The table lists the elastic constant C44, estimated Vickers hardness and density of 6 crystals that contain indium. All values were calculated with PET-OMAD-S in UPET 0.3.1.

```
crystal      structure  C44 (GPa)  estimated Vickers hardness (GPa)  density (g/cm³)
AlGa2InP4        P-42m      50.75                              5.79              3.9
Al4InP5            R3m      33.62                              5.86              2.9
AlGaIn2P4         P3m1      29.29                              5.23              4.1
GaIn4SbAs4         R3m      22.48                              3.94              5.6
AlIn2Sb3          P3m1      20.90                              3.58              5.3
Al2GaIn3Sb6       P3m1      20.44                              3.42              5.2
```

At 5.6 g/cm³, the density of GaIn4SbAs4 is the highest in the set. At 2.9 g/cm³, that of Al4InP5 is the lowest. Crystals with a higher density tend to have a lower estimated Vickers hardness. The trend does not hold for GaIn4SbAs4 relative to Al2GaIn3Sb6. The density is higher for GaIn4SbAs4 (5.6 g/cm³) than for Al2GaIn3Sb6 (5.2 g/cm³). The estimated Vickers hardness of GaIn4SbAs4 (3.94 GPa) is nonetheless higher than that of Al2GaIn3Sb6 (3.42 GPa). The 3 crystals that contain phosphorus have a mean density of 3.6 g/cm³. The remaining crystals average 5.4 g/cm³.